## Computed minimum direct gap, mean nearest-neighbour distance, minimum optical phonon frequency and Poisson's ratio of crystals of space group Pmm2

Listed below are 9 crystals of space group Pmm2 with their minimum direct gap, mean nearest-neighbour distance, minimum optical phonon frequency and Poisson's ratio, all calculated with PBEsol in the unnamed code.

| crystal | minimum direct gap (eV) | mean nearest-neighbour distance (Å) | min. optical phonon at Γ (cm⁻¹) | Poisson's ratio |
|---|---|---|---|---|
| Zn3CdO4 | 0.2 | 1.994 | 65 | 0.389 |
| SrTi2PbO6 | 2.2 | 2.021 | 62 | 0.255 |
| Ca2In2O5 | 1.4 | 2.075 | 78 | 0.344 |
| Si7Ge | 0.5 | 2.356 | 103 | 0.228 |
| Al5InP6 | 1.3 | 2.378 | 66 | 0.279 |
| ZnCdSeS | 0.9 | 2.418 | 59 | 0.342 |
| MgCdSeS | 1.6 | 2.505 | 62 | 0.363 |
| Al6Sb5P | 0.6 | 2.567 | 48 | 0.272 |
| MgZn5Te6 | 1.3 | 2.639 | 34 | 0.307 |

In general, a higher minimum optical phonon frequency goes with a smaller mean nearest-neighbour distance in this table. For Si7Ge (minimum optical phonon frequency 103 cm⁻¹, mean nearest-neighbour distance 2.356 Å) and Zn3CdO4 (minimum optical phonon frequency 65 cm⁻¹, mean nearest-neighbour distance 1.994 Å), the tendency fails: the higher minimum optical phonon frequency belongs to Si7Ge, yet its mean nearest-neighbour distance is larger. Mean minimum optical phonon frequency: 53 cm⁻¹ for the 3 crystals that contain zinc, 70 cm⁻¹ for the others.